Crystals that contain gallium: mean nearest-neighbour distance, density and formation energy

The mean nearest-neighbour distance, density and formation energy given here for 9 crystals that contain gallium came from PBE calculations run in VASP 6.6.1. The mean atomic mass in the table was not a result of the calculations but followed from the formula.

\begin{tabular}{lrrrr}
\hline
crystal & mean nearest-neighbour distance (Å) & density (g/cm³) & mean atomic mass (u) & formation energy (eV/atom) \\
\hline
AlGaCo2Cu2As2 (P2\_1) & 2.36 & 7.2 & 61.4 & -0.15 \\
Ga4BiSb3 (I4mm) & 2.86 & 6.7 & 106.6 & 0.03 \\
YGa5N6 (C2/m) & 2.08 & 6.7 & 43.5 & -0.24 \\
GaInSe3 (R3c) & 2.58 & 5.7 & 84.3 & -0.42 \\
AlGa5In2As8 (Cm) & 2.50 & 5.0 & 75.3 & -0.32 \\
AlGa4Sb3As2 (R3m) & 2.57 & 4.9 & 82.1 & -0.21 \\
Ga5As3P2 (R3m) & 2.42 & 4.7 & 63.5 & -0.37 \\
GaAl3N4 (Pmc2\_1) & 1.91 & 3.9 & 25.8 & -1.17 \\
AlGa6InP8 (Pm) & 2.39 & 3.9 & 50.5 & -0.41 \\
\hline
\end{tabular}

- Where the mean nearest-neighbour distance was larger, the mean atomic mass was mostly higher too.
- An example that did not follow was AlGa6InP8 against AlGaCo2Cu2As2. The mean nearest-neighbour distance was 2.39 Å for AlGa6InP8 and 2.36 Å for AlGaCo2Cu2As2, yet the mean atomic mass of AlGa6InP8 (50.5 u) was lower than that of AlGaCo2Cu2As2 (61.4 u).
- The mean nearest-neighbour distance ranged from 1.91 Å for GaAl3N4 to 2.86 Å for Ga4BiSb3.